This table covers 9 films that contain oxygen. Listed are band gap and electron affinity, calculated at the PBEsol+U level with SIESTA. The calculations used structures previously relaxed with PBEsol.

| crystal | crystal structure | film | band gap (eV) | electron affinity (eV) |
|---|---|---|---|---|
| TiO2(010) | Pbca | 9.2 Å | 2.9 | 4.9 |
| TiGe2O6(001) | C2 | 5.8 Å | 2.5 | 4.7 |
| Cu2O(111) | Pn-3m | 7.3 Å | 0.9 | 4.3 |
| AlInCu2O4(11-20) | P-3m1 | 7.7 Å | 0.6 | 4.2 |
| AlCuO2(100) | Pna2_1 | 7.8 Å | 1.6 | 4.1 |
| ScInCu2O4(010) | C2/m | 6.5 Å | 1.1 | 3.7 |
| HfTiO4(100) | Pmn2_1 | 7.8 Å | 4.2 | 3.1 |
| Cs2CuAuO2(010) | C2/m | 11.6 Å | 1.3 | 1.0 |
| Li2MnO2(0001) | P-3m1 | 15.7 Å | 1.9 | 0.5 |

Across these crystals, band gap and electron affinity vary without a clear connection. Values of electron affinity range from 0.5 eV for Li2MnO2(0001) to 4.9 eV for TiO2(010).